# Calculated lattice parameter c, Fermi velocity, density of states near the Fermi level and mean nearest-neighbour distance for crystals of space group P4/mmm that contain platinum

The table below lists the lattice parameter c, Fermi velocity, density of states near the Fermi level and mean nearest-neighbour distance of 6 crystals of space group P4/mmm that contain platinum, all calculated with vdW-DF-C09 in SIESTA.

```
crystal  c (Å)  mean Fermi velocity (×10⁵ m/s)  DOS within 0.2 eV of the Fermi level (states/eV per atom)  mean nearest-neighbour distance (Å)
ZnNiPt2  3.551                            3.32                                                      1.039                                2.634
PdPt     3.917                            3.29                                                      1.794                                2.752
Al2Pt    3.022                            8.12                                                      0.415                                2.590
CoPt     3.671                            3.89                                                      1.134                                2.628
PtRu     3.885                            4.77                                                      1.363                                2.707
InCuPt2  3.806                            6.08                                                      0.260                                2.768
```

The lattice parameter c spans from 3.022 Å for Al2Pt to 3.917 Å for PdPt. Crystals with a larger lattice parameter c mostly have a larger mean nearest-neighbour distance as well. PdPt and InCuPt2 go against this. Although PdPt has the larger lattice parameter c of the two, 3.917 Å against 3.806 Å, its mean nearest-neighbour distance is smaller, 2.752 Å against 2.768 Å.